Calculated maximum shift of a host atom and outward shift of the neighbours are given for 11 point defects in crystals that contain silicon. The calculations used PBEsol and were run in the unnamed code.

| crystal | crystal structure | defect | max. shift of a host atom (Å) | mean outward shift of neighbours (Å) |
|---|---|---|---|---|
| MgZnSi2N4 | Pc | Zn-on-Mg antisite, cell of 32 atoms | 0.044 | 0.0 |
| ZrSi2 | Cmcm | Si vacancy (next to 4 Si and 4 Zr), cell of 53 atoms | 0.082 | 0.0 |
| Co3IrSi4 | R3 | Si vacancy (next to 6 Co, 1 Ir and 6 Si), cell of 31 atoms | 0.110 | 0.0 |
| HfTi7Si8 | Pm | Ti vacancy (site 1 of 7), cell of 31 atoms | 0.131 | −0.1 |
| Ni2Pt2Si3Ge | Pm | Si vacancy (next to 4 Ni and 1 Pt), cell of 31 atoms | 0.141 | 0.1 |
| TaNb2SiC4 | P3m1 | Ta-on-Si antisite, cell of 32 atoms | 0.154 | 0.1 |
| Si3Ge4Sn | P-43m | Sn-on-Si antisite, cell of 32 atoms | 0.178 | 0.2 |
| Si2Ge3Sn | I-4m2 | Sn-on-Si antisite, +1% biaxial strain in the (001) plane, cell of 54 atoms | 0.183 | 0.2 |
| W4Si5Ge3 | Amm2 | Si-on-W antisite (next to 2 Ge and 8 Si), cell of 24 atoms | 0.185 | 0.0 |
| Li4Cd2SiGeO8 | Pm | O vacancy (site 4 of 6), cell of 31 atoms | 0.357 | 0.1 |
| Si3Ge3N8 | Cc | Ge vacancy (site 1 of 3), cell of 27 atoms | 0.775 | 0.3 |

In this table the maximum shift of a host atom is largest for the Ge vacancy in Si3Ge3N8 and smallest for the Zn-on-Mg antisite in MgZnSi2N4, with values of 0.775 Å and 0.044 Å. A larger maximum shift of a host atom mostly goes with a larger outward shift of the neighbours in this set. The Si-on-W antisite in W4Si5Ge3 and the Si vacancy in Ni2Pt2Si3Ge do not follow this tendency. The Si-on-W antisite in W4Si5Ge3 has the larger maximum shift of a host atom (0.185 Å against 0.141 Å), but its outward shift of the neighbours (0.0 Å) is smaller than that of the Si vacancy in Ni2Pt2Si3Ge (0.1 Å). For the 6 crystals in the table that contain germanium, the maximum shift of a host atom averages 0.303 Å. The remaining crystals average 0.104 Å. The Sn-on-Si antisite in Si2Ge3Sn and the Si-on-W antisite in W4Si5Ge3 have nearly the same maximum shift of a host atom (0.183 Å and 0.185 Å) but clearly different outward shifts of the neighbours (0.2 Å and 0.0 Å).